## Worked example: densities of crystals that contain zirconium

This table gives calculated values of densities for 10 crystals that contain zirconium. The calculations were done with PBE in VASP 6.6.1. Bear in mind that the mean atomic mass needs no calculation of this kind, since it comes straight from the formula.

```
crystal      structure  mean atomic mass (u)  density (g/cm³)
ZrTaMo            Cmmm                   123            10.82
ZrHfTa2Si4        Pmm2                    93             9.05
Zr2HfTiN4         Cmmm                    58             8.41
ZrHf2TiSi4          Pm                    76             7.52
Zr2HfCo6Si6       C2/m                    59             7.26
ZrTaNb2Si8        C222                    57             6.23
Zr3Ni2RuSi3       P3m1                    64             6.14
ZrHfTi2O8         Imm2                    41             5.79
ZrTiO4            Pmmn                    34             5.17
ZrSi5Ge3C3        P3m1                    40             4.06
```

Of the crystals in the table, ZrTaMo has the highest density, at 10.82 g/cm³, and ZrSi5Ge3C3 has the lowest, at 4.06 g/cm³. In most cases, a crystal whose mean atomic mass is higher also has a higher density. Compare Zr3Ni2RuSi3 with Zr2HfTiN4. Although Zr3Ni2RuSi3 has the higher mean atomic mass of the two (64 u and 58 u), its density of 6.14 g/cm³ is lower than the 8.41 g/cm³ of Zr2HfTiN4. Why is Zr3Ni2RuSi3 less dense than Zr2HfTiN4 when its atoms are heavier? Its volume per atom is 17.32 Å³, against 11.47 Å³ for Zr2HfTiN4. Density is the mean atomic mass divided by the volume per atom, so the extra room more than makes up for the extra mass. The 3 crystals that contain tantalum have a mean density of 8.70 g/cm³, while the rest have a mean of 6.34 g/cm³. Whether every one of these crystals can be made is not something these calculations reveal, and some exist only on paper.